Below are 8 crystals of two elements with their basal-plane product of resistivity and mean free path and volume per atom. All values were calculated with BEEF-vdW using VASP.

| crystal | structure | basal-plane product of resistivity and mean free path (×10⁻¹⁶ Ω m²) | volume per atom (Å³) |
|---|---|---|---|
| Ti2N | CdI2 type | 8.76 | 12.465 |
| Hf2N | CdI2 type | 11.96 | 15.627 |
| Ta2Ru | I4/mmm | 7.08 | 16.809 |
| Zr2N | CdI2 type | 10.62 | 16.460 |
| Cu2Rh | CdI2 type | 6.63 | 13.155 |
| RuMo2 | I4/mmm | 4.58 | 15.456 |
| Cu2Ir | CdI2 type | 7.45 | 13.297 |
| Nb2Ru | I4/mmm | 8.27 | 16.784 |

Basal-plane product of resistivity and mean free path does not follow volume per atom in any clear way across these crystals. Hf2N (volume per atom 15.627 Å³) and RuMo2 (volume per atom 15.456 Å³) are close in volume per atom but differ clearly in basal-plane product of resistivity and mean free path, 11.96 ×10⁻¹⁶ Ω m² against 4.58 ×10⁻¹⁶ Ω m².